The table lists change in volume per atom and distance to the site's neighbours for 17 point defects in crystals that contain aluminium. All values were calculated with SevenNet-0+D3(BJ) in SevenNet 0.13.0.

| crystal | crystal structure | defect | change in volume (%) | mean distance to neighbours (Å) |
|---|---|---|---|---|
| AlGa2N3 | P3m1 | 5.56% C | 0.516 | 1.95 |
| Y2Sc3AlN6 | P3m1 | 25% Ba | 3.521 | 2.71 |
| AlN | wurtzite | 25% C, −0.5% biaxial strain in the (0001) plane | 3.179 | 1.96 |
| Al4GaN5 | R3m | 20% O | 4.497 | 1.98 |
| AlGaIn2P4 | P3m1 | Sn-doped, cell of 32 atoms | 1.475 | 2.56 |
| AlGa5In2Se8 | P3m1 | Hg-doped, cell of 64 atoms | 0.535 | 2.64 |
| AlIn5Sb6 | Cm | 20% Cd | −0.903 | 2.80 |
| Ca4Al6O13 | I-43m | 7.69% N | −0.256 | 1.88 |
| K2Al2Sb2O7 | P-3m1 | Si-doped, cell of 26 atoms | −1.738 | 1.64 |
| AlIn2N3 | P3m1 | C-doped, cell of 36 atoms | 0.799 | 2.11 |
| InAlSb2 | R3m | Hg-doped, cell of 28 atoms | 0.886 | 2.81 |
| AlGa5P6 | P3m1 | In-doped, cell of 36 atoms | 1.363 | 2.51 |
| Al2GaInSe6 | P1 | 16.7% Ti | 0.316 | 2.41 |
| Al2GaInO6 | R3 | W-doped, cell of 40 atoms | −0.075 | 2.15 |
| GaAlP2 | R3m | As-doped, −2.4% biaxial strain in the (0001) plane, cell of 32 atoms | 0.388 | 2.41 |
| Al2Ga3As5 | R3m | Sn-doped, cell of 30 atoms | 1.394 | 2.63 |
| AlBN2 | Pmc2_1 | Si-doped, cell of 32 atoms | 2.649 | 1.75 |

The distance to the site's neighbours varies without clear relation to the change in volume per atom.